Calculated Young's modulus, volume per atom and elastic constant C13 of crystals that contain lanthanum

This table holds calculated Young's modulus, volume per atom and elastic constant C13 for 6 crystals that contain lanthanum. The method was LDA, and the program was VASP.

```
crystal,structure,Young's modulus (GPa),volume per atom (Å³),C13 (GPa)
La2ScAlO6,P4/mmm,283,11.639,107
LaScAlBiO6,R3,217,11.732,85
La2YAlO6,R-3,129,12.553,103
LaLuO3,P3m1,101,13.723,102
LaCuO2,R-3m,75,17.273,88
LaScO3,P-6m2,109,17.868,60
```

Of all entries, La2ScAlO6 shows the highest elastic constant C13, 107 GPa. At the other end is LaScO3, with 60 GPa. In most cases, where the elastic constant C13 is higher, the volume per atom is smaller. Not all pairs follow the trend. LaLuO3 has a higher elastic constant C13 than LaScAlBiO6 (102 GPa vs. 85 GPa). Its volume per atom is larger, though: 13.723 Å³ vs. 11.732 Å³. Among the 3 crystals that contain aluminium, the mean elastic constant C13 is 98 GPa. Among the others it is 83 GPa. With LDA, calculated volumes tend to be a little smaller than measured. The densities are then a little too high.